Transverse speed of sound, elastic constant C44 and formation energy of crystals that contain selenium

The transverse speed of sound, elastic constant C44 and formation energy of 15 crystals that contain selenium were calculated with PET-OMat-S in UPET, and the results are collected in the following table.

\begin{tabular}{lrrrr}
\hline
crystal & structure & transverse speed of sound (km/s) & C44 (GPa) & formation energy (eV/atom) \\
\hline
Zn2Hg6Te6SeS & R3m & 1.419 & 10.85 & -0.235 \\
Ag2Bi2SeS3 & R-3m & 1.422 & 9.64 & -0.225 \\
Ag2SeS & R-3m & 1.666 & 28.67 & 0.036 \\
Ni2SeS & R3m & 2.775 & 44.84 & -0.311 \\
Mg2SeS & P3m1 & 2.484 & 15.26 & -1.332 \\
Sc2SeS & R-3m & 3.145 & 64.10 & -1.752 \\
Zn6Te3Se2S & P3m1 & 2.142 & 20.56 & -0.567 \\
ZnCu2GeSe4 & I-4 & 2.282 & 38.02 & -0.363 \\
HgPSe2 & R-3m & 1.367 & 8.88 & 0.078 \\
Zn2CdSe2S & I-4m2 & 2.195 & 31.56 & -0.690 \\
Zn2HgSe2S & I-4m2 & 2.014 & 34.07 & -0.542 \\
Fe2TeSe & P-6m2 & 1.496 & 13.14 & 0.050 \\
HgAsSe2 & R-3m & 1.254 & 5.68 & -0.047 \\
Mg2Hg2SeS3 & P3m1 & 1.837 & 14.98 & -0.743 \\
Pb3SeS2 & P-3m1 & 1.823 & 39.35 & -0.555 \\
\hline
\end{tabular}

A higher elastic constant C44 is, for most entries, accompanied by a higher transverse speed of sound. This does not apply to every pair. Pb3SeS2 has a higher elastic constant C44 than Mg2SeS (39.35 GPa and 15.26 GPa) and nevertheless a lower transverse speed of sound (1.823 km/s and 2.484 km/s).